The table lists density and effective electron mass for 6 crystals that contain barium, all computed with PBEsol in the unnamed plane-wave code.

```
crystal	structure	density (g/cm³)	electron mass (mₑ)
Ba4Zr3HfO12	Im-3m	6.8	0.483
Ba2CaSn3O9	P-3m1	6.6	0.182
BaCaW2S8	I-4	4.4	0.934
BaSrTi2O6	Pmma	5.7	0.556
BaSrMn2F12	R-3m	4.5	4.649
Ba3SrZr2Sn2O12	I4mm	6.5	0.317
```

The density and the effective electron mass tend to move in opposite directions: higher density, smaller effective electron mass. An exception: Ba4Zr3HfO12 has a higher density than Ba2CaSn3O9 (6.8 g/cm³, 6.6 g/cm³), and still its effective electron mass is larger (0.483 mₑ, 0.182 mₑ). Ba4Zr3HfO12 tops the table in density with 6.8 g/cm³, while BaCaW2S8 sits at the bottom with 4.4 g/cm³.